### The band gap, surface energy and electron affinity of selected films with (11-20) faces that contain phosphorus, as calculated

What follows is a table of band gap, surface energy and electron affinity for 7 films with (11-20) faces that contain phosphorus, computed with VASP 6.6.1 at the PBEsol level.

```
crystal,crystal structure,film,band gap (eV),surface energy (J/m²),electron affinity (eV)
ScAlP2(11-20),P3m1,4.0 Å,1.722,0.8,3.62
Ga2InSbP2(11-20),P3m1,4.1 Å,1.562,0.4,3.78
AlGaPN(11-20),P3m1,5.3 Å,1.007,0.7,4.42
AlInSbP(11-20),R3m,8.5 Å,0.995,0.6,4.08
Al2GaInP4(11-20),R3m,5.9 Å,0.501,0.9,5.04
GaIn2As2P(11-20),P3m1,6.2 Å,0.368,0.6,4.68
In3SbPN(11-20),P3m1,8.1 Å,0.189,0.3,4.43
```

The electron affinities and band gaps in the table broadly move in opposite directions, so that a crystal with a larger electron affinity usually has a smaller band gap. One departure from this trend is Al2GaInP4(11-20): its electron affinity of 5.04 eV is larger than that of In3SbPN(11-20) (4.43 eV), yet its band gap, 0.501 eV, is larger than the 0.189 eV of In3SbPN(11-20). Among the crystals listed, the largest band gap belongs to ScAlP2(11-20) (1.722 eV) and the smallest band gap to In3SbPN(11-20) (0.189 eV).